**Chlorine-doped crystals compared by change in volume per atom and substitution energy**

The table lists change in volume per atom and substitution energy for 16 chlorine-doped crystals, all calculated at the PET-OMat-S level with UPET.

```
crystal     crystal structure                                                                 defect  change in volume (%)  substitution energy (eV)
MgHgS2                    R3m                                             Cl-doped, cell of 28 atoms                   1.8                     −0.52
Mg2ZnCdS4                 R3m                                             Cl-doped, cell of 32 atoms                   0.7                      0.18
YB2C2                  P4/mbm                                             Cl-doped, cell of 40 atoms                   4.5                      5.17
ZnBeS2                   P3m1     Cl-doped, −3% biaxial strain in the (0001) plane, cell of 36 atoms                   0.6                      0.87
Co2B                   I4/mcm                                             Cl-doped, cell of 24 atoms                   5.1                      4.50
GaCuSeS                    Cc   Cl-doped, +0.75% biaxial strain in the (001) plane, cell of 32 atoms                   1.7                      0.56
MgCd2SeS2                  Cm  Cl-doped, −2.4% biaxial strain in the (11-20) plane, cell of 24 atoms                   1.5                      0.11
KY2CuS4                  Cmcm                                             Cl-doped, cell of 32 atoms                   0.2                      0.09
Zn3SeS2                  P3m1                                             Cl-doped, cell of 24 atoms                   1.0                      0.51
ZrHfN2                    P-1                                             Cl-doped, cell of 32 atoms                   3.3                      4.30
Al2S3                      Cc                                             Cl-doped, cell of 30 atoms                  −0.4                     −0.10
CdTe              zinc blende                                             Cl-doped, cell of 32 atoms                   0.0                     −0.43
SnPbSeS                  Pmm2                                             Cl-doped, cell of 32 atoms                   0.6                     −0.54
Ti3CrN4                P4/mmm                                             Cl-doped, cell of 32 atoms                   4.4                      3.85
Cs2SnI4Br2             I4/mmm                                             Cl-doped, cell of 36 atoms                  −0.3                     −0.42
Sn3Te2Se                P-3m1                                             Cl-doped, cell of 24 atoms                   1.1                     −0.31
```

At 5.1 %, the change in volume per atom of Cl-doped Co2B is the largest in the set, while Cl-doped Al2S3 sits at the bottom with −0.4 %. The substitution energy mostly follows the change in volume per atom: the larger the one, the higher the other, with some exceptions. Compare Cl-doped MgHgS2 with Cl-doped ZnBeS2. The change in volume per atom of Cl-doped MgHgS2 is 1.8 %, that of Cl-doped ZnBeS2 0.6 %, and yet the substitution energy of Cl-doped MgHgS2 (−0.52 eV) is lower than that of Cl-doped ZnBeS2 (0.87 eV). For these neutral defects, energies are taken with atoms exchanged with the pure elements.